The net spin moment per atom, density of states near the Fermi level and work function of 13 films with (010) faces are given in the table. All of them were obtained from calculations with PBE in SIESTA 5.4.2. The structures were not relaxed with the same method. That step had been done with PBEsol beforehand.

```
crystal         crystal structure                    film  net moment per atom (μB)  DOS within 0.2 eV of the Fermi level (states/eV per atom)  work function (eV)
TaCrO4(010)                  Cmmm                  13.1 Å                       0.5                                                      0.115                 5.1
TiVO4(010)                     Pc                  13.7 Å                       0.2                                                      0.291                 5.3
FeNi3B4(010)                 Amm2                   7.1 Å                       0.2                                                      0.428                 4.7
NbVO4(010)                 P2_1/c                   7.1 Å                       0.3                                                      0.541                 5.2
FeNiB2(010)                     –  7 Å, Fe at the surface                       0.3                                                      0.546                 4.5
ScMnNi2P2(010)             Pmc2_1                  20.6 Å                       0.5                                                      0.610                 2.7
CrW2MoN4(010)                  Cm                   4.2 Å                       0.1                                                      0.616                 4.0
Mn3AuPd2(010)                Cmmm                  18.1 Å                       2.2                                                      0.628                 4.1
FeCoB(010)                   Ima2                   5.0 Å                       1.1                                                      0.857                 3.4
FeCo(010)                       –  8 Å, Fe at the surface                       2.2                                                      0.868                 4.7
Fe5Ni(010)                   Cmmm                   7.8 Å                       2.3                                                      0.966                 4.6
MnMo(010)                    Cmmm                  12.7 Å                       0.7                                                      1.079                 4.2
CoNiCu(010)                  Imm2                   8.8 Å                       0.8                                                      1.157                 4.4
```

The net spin moment per atom is largest for Fe5Ni(010) (2.3 μB) and smallest for CrW2MoN4(010) (0.1 μB). The density of states near the Fermi level and the net spin moment per atom mostly move together in this table, with a higher density of states near the Fermi level usually meaning a larger net spin moment per atom.

Compare CrW2MoN4(010) with TaCrO4(010): the density of states near the Fermi level is 0.616 states/eV per atom for CrW2MoN4(010) and 0.115 states/eV per atom for TaCrO4(010), so CrW2MoN4(010) has the higher density of states near the Fermi level. Even so, its net spin moment per atom of 0.1 μB is smaller than the 0.5 μB of TaCrO4(010). A similar density of states near the Fermi level does not guarantee a similar net spin moment per atom. CrW2MoN4(010) and Mn3AuPd2(010) sit at 0.616 states/eV per atom and 0.628 states/eV per atom, yet their net spin moment per atom values are 0.1 μB and 2.2 μB.